The values of net spin moments per atom shown here for 9 crystals that contain platinum come from PBEsol calculations carried out in Quantum ESPRESSO. The mean atomic mass was worked out from the formula of each crystal, not from the calculations.

```json
[
  {"crystal": "FePt3 (P4/mmm)", "mean atomic mass (u)": 160, "net moment per atom (μB)": 0.0},
  {"crystal": "FeCoPt2 (P4mm)", "mean atomic mass (u)": 126, "net moment per atom (μB)": 1.3},
  {"crystal": "FePt (WC type)", "mean atomic mass (u)": 125, "net moment per atom (μB)": 1.6},
  {"crystal": "Fe3PdPt3 (R3)", "mean atomic mass (u)": 123, "net moment per atom (μB)": 1.5},
  {"crystal": "CrNiPdPt (P2/m)", "mean atomic mass (u)": 103, "net moment per atom (μB)": 0.0},
  {"crystal": "Co3Pt (Cu3Au type)", "mean atomic mass (u)": 93, "net moment per atom (μB)": 1.4},
  {"crystal": "FeNi9Pt2 (P4/mmm)", "mean atomic mass (u)": 81, "net moment per atom (μB)": 0.8},
  {"crystal": "CoNi4Cu2Pt (P3m1)", "mean atomic mass (u)": 77, "net moment per atom (μB)": 0.6},
  {"crystal": "Fe2Ni5Pt (Cmmm)", "mean atomic mass (u)": 75, "net moment per atom (μB)": 1.2}
]
```

We see no consistent pattern between the net spin moment per atom and the mean atomic mass among these entries.